Worked example: volume per atom and elastic constant C12 of crystals that contain silver

All the values in the table below come from calculations, not measurements: PBEsol in GPAW 26.7.0 was used to work out the volume per atom and elastic constant C12 of 6 crystals that contain silver.

| crystal | structure | volume per atom (Å³) | C12 (GPa) |
|---|---|---|---|
| AgO | P4_2/mmc | 14.313 | 88 |
| LiAlAg2 | Heusler | 15.244 | 76 |
| AgBr | CsCl type | 21.352 | 37 |
| KAgCl2 | P4/mmm | 24.292 | 35 |
| AgCl | zinc blende | 25.520 | 39 |
| GaAgTe2 | P-4m2 | 29.827 | 33 |

The volume per atom and the elastic constant C12 tend to move in opposite directions in this table, although not without exception. Not every pair follows this. The elastic constant C12 of AgCl (39 GPa) is higher than that of AgBr (37 GPa), even though AgCl has a larger volume per atom, 25.520 Å³ against 21.352 Å³. The largest volume per atom in this table is that of GaAgTe2, 29.827 Å³, while the smallest is that of AgO, 14.313 Å³.